## Crystals of space group Pm-3m and their transverse speed of sound and bulk modulus

Here are 14 crystals of space group Pm-3m. The columns show transverse speed of sound and bulk modulus. These are calculated values. The method is PET-MAD-S 1.6, and the program is UPET 0.3.1.

```
crystal   transverse speed of sound (km/s)  bulk modulus (GPa)
Na4BrF3                               2.70                  35
ScAl3N4                               7.02                 242
Ca4Te3Se                              2.60                  42
Zr3TaC4                               4.34                 218
Na3SI                                 2.20                  19
Na4Br3F                               2.16                  25
SnPb3F8                               1.81                  75
Ti3TaC4                               4.89                 247
MgHf3N4                               3.92                 244
Mg3BiH3                               2.64                  40
Cs3RbF4                               1.64                  25
La3TlC                                2.37                  63
TaV3C4                                4.26                 248
Hf3TaC4                               3.60                 236
```

- Among these crystals, ScAl3N4 has the highest transverse speed of sound. Cs3RbF4 has the lowest one.
- Compare the bulk modulus with the transverse speed of sound. Crystals with a higher bulk modulus mostly have a higher transverse speed of sound too. This is a tendency, not a rule.
- An exception is SnPb3F8 compared with Na4BrF3. Its bulk modulus is higher: 75 GPa versus 35 GPa. Its transverse speed of sound is lower: 1.81 km/s versus 2.70 km/s.
- The same kind of exception appears with TaV3C4 and ScAl3N4. TaV3C4 has the higher bulk modulus of the two. It has 248 GPa, and ScAl3N4 has 242 GPa. The transverse speed of sound of TaV3C4 is nonetheless lower. TaV3C4 has 4.26 km/s, and ScAl3N4 has 7.02 km/s.
- Consider Ti3TaC4 4.89 km/s, Zr3TaC4 4.34 km/s, Hf3TaC4 3.60 km/s. One element is replaced by the next in its group. The transverse speed of sound goes down each time.